Minimum optical phonon frequency, density of states near the Fermi level and volume per atom of crystals of space group P4/mmm

The following table gives calculated minimum optical phonon frequency, density of states near the Fermi level and volume per atom for 10 crystals of space group P4/mmm. The calculations used PBEsol and were carried out with VASP 6.6.1.

```
crystal   min. optical phonon at Γ (cm⁻¹)  DOS within 0.2 eV of the Fermi level (states/eV per atom)  volume per atom (Å³)
Al7Si                              135.23                                                      0.395                  15.9
TiNbC2                             263.86                                                      0.317                  10.5
ZrHfSiC                             68.77                                                      0.185                  15.7
NiAgSi4                             60.96                                                      0.365                  15.4
Al3Cu2Rh                           115.86                                                      0.351                  13.0
NiSi2                              179.04                                                      0.362                  12.9
InAgPt2                             95.39                                                      0.249                  16.3
ZnSiBi2                             34.73                                                      0.492                  23.2
Mn2ZnAl                            177.25                                                      0.692                  12.7
CoSi2                              212.86                                                      0.578                  12.3
```

- Within the table, the volume per atom is largest for ZnSiBi2, at 23.2 Å³, and smallest for TiNbC2, at 10.5 Å³.
- Crystals with a higher minimum optical phonon frequency tend to have a smaller volume per atom, although the relation is not strict.
- Al7Si and NiAgSi4 run against the tendency: with a minimum optical phonon frequency of 135.23 cm⁻¹ against 60.96 cm⁻¹, Al7Si has the higher minimum optical phonon frequency, whereas its volume per atom, 15.9 Å³ against 15.4 Å³, is larger.